## A table of longitudinal speed of sound and formation energy for crystals of space group Cm that contain arsenic

For 9 crystals of space group Cm that contain arsenic, the longitudinal speed of sound and formation energy given below were calculated with PET-OMAD-S in UPET.

```
crystal       longitudinal speed of sound (km/s)  formation energy (eV/atom)
SbAs3Te5Se                                  3.15                      -0.060
In7Sb4As3                                   3.57                      -0.114
Ga2In3As5                                   4.13                      -0.230
GaIn4BAs6                                   4.24                      -0.052
Al4Ga2Sb3As3                                4.65                      -0.233
AlGaIn4AsP5                                 4.96                      -0.268
Al5Ga2As6P                                  5.44                      -0.413
Al5Ga3As4P4                                 5.55                      -0.233
Al5As3P2                                    6.23                      -0.483
```

Crystals with a higher formation energy tend to have a lower longitudinal speed of sound. The trend does not hold for GaIn4BAs6 relative to In7Sb4As3. The formation energy is higher for GaIn4BAs6 (-0.052 eV/atom) than for In7Sb4As3 (-0.114 eV/atom), while the longitudinal speed of sound is higher for GaIn4BAs6 (4.24 km/s) than for In7Sb4As3 (3.57 km/s). The lowest formation energy, -0.483 eV/atom, belongs to Al5As3P2, and the highest, -0.052 eV/atom, to GaIn4BAs6.